For 11 crystals of space group P3m1, we calculated the Young's modulus, bulk modulus, elastic constant C13 and volume per atom using GFN1-xTB as implemented in tblite 0.8.0, and the results are collected here.

| crystal | Young's modulus (GPa) | bulk modulus (GPa) | C13 (GPa) | volume per atom (Å³) |
|---|---|---|---|---|
| Si7SnC8 | 312.56 | 201.39 | 81.82 | 11.52 |
| Si3SnC4 | 297.10 | 198.43 | 80.73 | 11.75 |
| B3SbAs2N2 | 98.94 | 133.06 | 50.18 | 12.12 |
| Al4GaInP6 | 86.81 | 70.28 | 41.35 | 22.36 |
| Si6Ge9Sn | 82.33 | 72.64 | 41.44 | 23.75 |
| Al3As2P | 80.88 | 68.30 | 39.34 | 21.51 |
| Al2Ga4As3P3 | 80.11 | 58.64 | 25.64 | 22.63 |
| Al4As3P | 78.65 | 67.97 | 36.49 | 21.54 |
| Si5GeSn2 | 73.14 | 67.06 | 42.42 | 24.73 |
| Ga3InAs4 | 66.46 | 59.77 | 33.83 | 24.36 |
| AlGa5SbAs5 | 54.07 | 57.55 | 30.37 | 24.50 |

The bulk modulus and the Young's modulus broadly rise together: where the bulk modulus is higher, the Young's modulus is mostly higher. Compare Si5GeSn2 and Al2Ga4As3P3: the bulk modulus is higher for Si5GeSn2 (67.06 GPa against 58.64 GPa), while the Young's modulus of Si5GeSn2 is lower (73.14 GPa against 80.11 GPa). The mean bulk modulus comes to 134.88 GPa across the 4 crystals that contain silicon, and to 73.65 GPa across the others.